Substitution energy, change in volume per atom and distance to the site's neighbours in a set of phosphorus-doped crystals

All 16 phosphorus-doped crystals in the table were run with PBEsol in VASP, and the columns give substitution energy, change in volume per atom and distance to the site's neighbours.

```
crystal    crystal structure                                                              defect  substitution energy (eV)  change in volume (%)  mean distance to neighbours (Å)
Si                      R-3m  P-doped, −2.4% biaxial strain in the (111) plane, cell of 32 atoms                       0.0                 -0.06                            2.308
Pd2As                  P-62m                                           P-doped, cell of 27 atoms                      -0.2                 -0.76                            2.565
Cu2ZnSnS4              I-42m                                           P-doped, cell of 32 atoms                       1.1                  0.13                            2.304
TaSiC2                   R3m                                           P-doped, cell of 28 atoms                      -0.4                  3.16                            2.296
ZnCuO2                  P3m1                                           P-doped, cell of 36 atoms                       1.9                  2.51                            2.206
Si2GeSn                P-4m2                                           P-doped, cell of 32 atoms                       0.5                 -0.64                            2.363
AgBiTe2                 R-3m                                           P-doped, cell of 28 atoms                       0.9                 -2.10                            2.763
Si3Ge                   Cmcm                                           P-doped, cell of 32 atoms                       0.2                 -0.67                            2.359
NiSe2                   Pa-3                                           P-doped, cell of 24 atoms                       0.0                 -1.08                            2.330
MgCdS2                P4/mmm                                           P-doped, cell of 32 atoms                       2.6                  0.07                            2.631
SiGe                    R-3m                                           P-doped, cell of 32 atoms                       0.3                 -0.85                            2.405
In2TeSe                 R-3m                                           P-doped, cell of 28 atoms                       0.6                 -1.48                            2.782
Hf2Si3C5                P3m1                                           P-doped, cell of 30 atoms                       0.0                  3.39                            2.265
Cd2TeSe                 P3m1                                           P-doped, cell of 36 atoms                       1.3                 -2.01                            2.486
Hg4Te3S                I-42m                                           P-doped, cell of 32 atoms                       0.8                 -0.58                            2.463
OsO2                P4_2/mnm                                           P-doped, cell of 24 atoms                       3.3                  4.30                            2.128
```

For P-doped OsO2 the distance to the site's neighbours is 2.128 Å, the smallest in the set, whereas P-doped In2TeSe reaches 2.782 Å, the largest. Mostly, the crystals with a larger change in volume per atom show a smaller distance to the site's neighbours. Not every crystal follows the trend. For P-doped MgCdS2 the change in volume per atom is 0.07 %, larger than the -1.08 % of P-doped NiSe2, and still its distance to the site's neighbours (2.631 Å) is larger than that of P-doped NiSe2 (2.330 Å). The 4 crystals that contain tellurium have a mean distance to the site's neighbours of 2.623 Å, the others one of 2.347 Å. All defects here are neutral, with energies given for atoms exchanged with the pure elements.